# Survey of minimum direct gaps across crystals of four elements

The table below lists the minimum direct gaps of 16 crystals of four elements, calculated with AM05 in Quantum ESPRESSO. The crystal structures used in these calculations had previously been relaxed with r2SCAN. The mean atomic mass is determined by the formula of each crystal and is therefore independent of the calculations.

```
crystal            minimum direct gap (eV)  mean atomic mass (u)
HfTiSn2S8 (C2/m)                     0.149                  60.0
GaGe2SbTe5 (Cm)                      0.365                 108.3
SrAl2SnO6 (I-42m)                    0.933                  35.6
Sc2GaIn2N5 (R3m)                     1.375                  45.9
CaAlSbO (P6_3mc)                     1.422                  51.2
KYSn2O6 (Fm-3m)                      1.544                  46.1
CaAlAsO (P6_3mc)                     2.378                  39.5
Y3GeN3O2 (Fmm2)                      2.401                  45.9
Ti2SnPb3O9 (Cm)                      2.657                  65.3
Sr2ZrTiO6 (I4/m)                     2.687                  41.0
LaYMgO4 (I4mm)                       2.814                  45.2
La2ScGaO6 (Fm-3m)                    3.097                  48.8
Sc2GaInO6 (R3)                       3.253                  37.0
Hf2NbGaO8 (I-4)                      3.320                  54.0
HfAl2PbO6 (I-42m)                    3.360                  53.6
Y2TaNbO8 (C2)                        3.950                  48.3
```

With a minimum direct gap of 3.950 eV, Y2TaNbO8 stands at the top of the set. HfTiSn2S8 stands at the bottom, with 0.149 eV. Within this set, the mean atomic mass offers no reliable guide to the minimum direct gap. The 13 crystals that contain oxygen have a mean minimum direct gap of 2.601 eV, compared with 0.630 eV for the remaining ones. It should be kept in mind that such calculations do not show whether every one of these crystals can be synthesised. Some are known only on paper.